This table holds calculated effective electron mass and minimum direct gap for 7 crystals of space group P-43m. The method was PBE, and the program GPAW 26.7.0. Structural relaxation had been carried out earlier with PBEsol, not with the method of these calculations. Mean atomic masses follow from the formulas alone and are not part of the computed results.

```
crystal   electron mass (mₑ)  minimum direct gap (eV)  mean atomic mass (u)
Rb4HfSe4                 0.4                      2.7                  92.9
TaCu3S4                  1.2                      2.4                  62.5
Zn4Te3Se                 0.1                      1.1                  90.4
Cu4NCl                   0.5                      1.0                  50.6
Cu4BrN                   0.5                      0.9                  58.0
Au4PF                    0.2                      0.5                 139.6
Au4AsF                   0.1                      0.3                 147.0
```

A mean effective electron mass of 0.7 mₑ is found for the 3 crystals that contain copper, and one of 0.2 mₑ for the others. In general, the mean atomic mass is lower where the effective electron mass is larger. TaCu3S4 and Cu4NCl do not follow the tendency. The effective electron mass is 1.2 mₑ for TaCu3S4 and 0.5 mₑ for Cu4NCl, so larger for TaCu3S4, while the mean atomic mass of TaCu3S4 (62.5 u) is higher than that of Cu4NCl (50.6 u).